This table covers 9 crystals of space group Amm2 that contain phosphorus and gives estimated Vickers hardness, lattice parameter c and lattice parameter b for each. The values come from PBE calculations run in VASP 6.6.1.

| crystal | estimated Vickers hardness (GPa) | c (Å) | b (Å) |
|---|---|---|---|
| AlIn3Sb2P2 | 3.83 | 12.407 | 8.6875 |
| In4SbP3 | 4.00 | 12.276 | 8.6807 |
| AlGa3Sb2P2 | 5.56 | 11.756 | 8.2757 |
| Al2Ga2SbAs2P | 5.74 | 11.601 | 8.2184 |
| Al4SbAsP2 | 5.93 | 11.490 | 8.1204 |
| Al4SbP3 | 6.16 | 11.375 | 8.0490 |
| AlGa3SbP3 | 6.27 | 11.402 | 8.0551 |
| Al4AsP3 | 6.83 | 11.122 | 7.8650 |
| AlB3SbP3 | 8.83 | 10.040 | 7.4146 |

Lattice parameter b and estimated Vickers hardness run in opposite directions, as a rule. A larger lattice parameter b mostly comes with a lower estimated Vickers hardness. AlGa3SbP3 breaks the tendency. With 8.0551 Å, its lattice parameter b is larger than the 8.0490 Å of Al4SbP3. Its estimated Vickers hardness of 6.27 GPa is higher than the 6.16 GPa of Al4SbP3. At the top for estimated Vickers hardness stands AlB3SbP3, with 8.83 GPa. At the bottom stands AlIn3Sb2P2, with 3.83 GPa.

These calculations do not show whether all of these crystals can be made. Some exist only on paper.